**Table of density, mean nearest-neighbour distance, elastic constant C13 and elastic constant C12 for crystals of four elements**

For 18 crystals of four elements, the density, mean nearest-neighbour distance, elastic constant C13 and elastic constant C12 were calculated with MACE-MPA-0 using MACE, and the results are collected in the table below.

```
crystal       structure  density (g/cm³)  mean nearest-neighbour distance (Å)  C13 (GPa)  C12 (GPa)
LaGa2BO6            R32              5.7                                 1.76       66.7     220.07
CoPdSiGe           P4mm              8.2                                 2.39      111.1     145.51
HfAl2SnO6            R3              6.7                                 1.98       77.8     144.04
MnCo3Ni3Pt        P-4m2             10.6                                 2.53      141.4     138.13
HfTiN2O            I4mm              5.6                                 1.95       92.0     134.84
Ti12In2TlSn       P-6m2              6.4                                 2.91       67.1     130.63
NaLiNi4O6         P-3m1              5.2                                 2.05       74.3     119.99
Ag2Au3Pt4Sn3      P-3m1             14.6                                 2.79       78.7     112.01
Sc2AlGa3N6         P31m              4.6                                 1.96       86.4     111.93
CaNbAsO6           P312              4.3                                 1.95       50.4     110.60
ScNiPtSi2          I4mm              7.7                                 2.43      145.4     109.71
La2CoNiSe6          R-3              6.7                                 2.58       54.1      76.08
Sc2CdSi2O8        P-3c1              3.4                                 1.74       69.2      63.52
CdSnPb2Se4          R3m              7.2                                 3.00       38.0      38.24
Li4InAu2Sn          R3m              7.8                                 2.82       26.5      37.35
CaAlCdSi2          P3m1              3.5                                 2.69       29.1      30.76
Hg4Te2SeS           R3m              7.3                                 2.73       23.3      29.34
SrCaTeS             R3m              4.0                                 3.04       25.5      24.51
```

As a rule, though not in every case, the elastic constant C12 is higher where the elastic constant C13 is higher. Compare ScNiPtSi2 with LaGa2BO6: the former has the higher elastic constant C13, at 145.4 GPa against 66.7 GPa, but its elastic constant C12 of 109.71 GPa is lower than the 220.07 GPa of LaGa2BO6.